We calculated maximum gap near the Fermi level and change in volume per atom for 12 point defects in crystals that contain tin with r2SCAN+D3(BJ). The unnamed code was used for all runs. The results are listed below.

| crystal | crystal structure | defect | max. gap near the Fermi level (eV) | change in volume (%) |
|---|---|---|---|---|
| CdSnO3 | Pnma | 8.33% Se | 0.8 | 7.6 |
| Al2Ga2SnO8 | C2/m | 4.17% Cl | 3.3 | 4.8 |
| CaSnO3 | R-3 | S-doped, cell of 40 atoms | 3.3 | 2.7 |
| ZnSnAs2 | I-42d | In-doped, cell of 32 atoms | 0.3 | 2.5 |
| SnO2 | Pbcn | 3.12% F | 1.9 | 1.5 |
| Sn2SeS3 | R-3m | Br-doped, cell of 24 atoms | 1.1 | 0.4 |
| Cu2ZnSnSe4 | I-42m | Zr-doped, cell of 40 atoms | 0.3 | −0.2 |
| Cd2SnO4 | Pbam | Ga-doped, cell of 28 atoms | 0.9 | −0.3 |
| ZnSn3O4 | I4mm | Ga-doped, cell of 32 atoms | 0.6 | −0.7 |
| ZnCuAgSnTe4 | I-4 | Ti-doped, cell of 32 atoms | 0.3 | −1.4 |
| SnF4 | I4/mmm | Al-doped, cell of 25 atoms | 4.4 | −3.3 |
| SnSe2 | CdI2 type | Rh-doped, cell of 27 atoms | 0.7 | −4.2 |

No clear link between the maximum gap near the Fermi level and the change in volume per atom is seen here. The 4 crystals that contain zinc have a mean maximum gap near the Fermi level of 0.4 eV. The others have a mean of 2.0 eV.